Here we look at 11 crystals that contain zinc. For each of them the table gives the maximum zone-centre phonon frequency without LO shift, minimum optical phonon frequency and mean nearest-neighbour distance, calculated with PBE+D4 in CP2K.

| crystal | max. phonon at Γ, no LO shift (cm⁻¹) | min. optical phonon at Γ (cm⁻¹) | mean nearest-neighbour distance (Å) |
|---|---|---|---|
| ZnSiN2 (R3m) | 1006 | 164.06 | 1.78 |
| ZnO (P4_2/mnm) | 563 | 40.95 | 1.96 |
| Zn3CdO4 (Amm2) | 567 | 54.58 | 2.00 |
| ZnCdO2 (R3m) | 532 | 54.67 | 2.04 |
| Zn3CdS4 (Amm2) | 347 | -28.25 | 2.35 |
| ZnHgS2 (P-4m2) | 299 | 41.04 | 2.40 |
| Zn3HgSe2S2 (P3m1) | 325 | 26.51 | 2.42 |
| ZnIn2Se4 (I-4) | 237 | 66.15 | 2.52 |
| HgZnTe2 (R3m) | 184 | 44.44 | 2.70 |
| HgZnTe2 (P-4m2) | 143 | -98.39 | 2.71 |
| KZnP (P6_3/mmc) | 342 | -126.10 | 2.72 |

If we compare the maximum zone-centre phonon frequency without LO shift with the mean nearest-neighbour distance, we see a general tendency for a higher maximum zone-centre phonon frequency without LO shift to come with a smaller mean nearest-neighbour distance. An exception is KZnP. Its maximum zone-centre phonon frequency without LO shift (342 cm⁻¹) is higher than that of ZnIn2Se4 (237 cm⁻¹), while its mean nearest-neighbour distance (2.72 Å) is larger than that of ZnIn2Se4 (2.52 Å).

The table gives the phonon frequencies of the structure. Negative values here are imaginary frequencies, which indicate that the structure is not stable in this arrangement.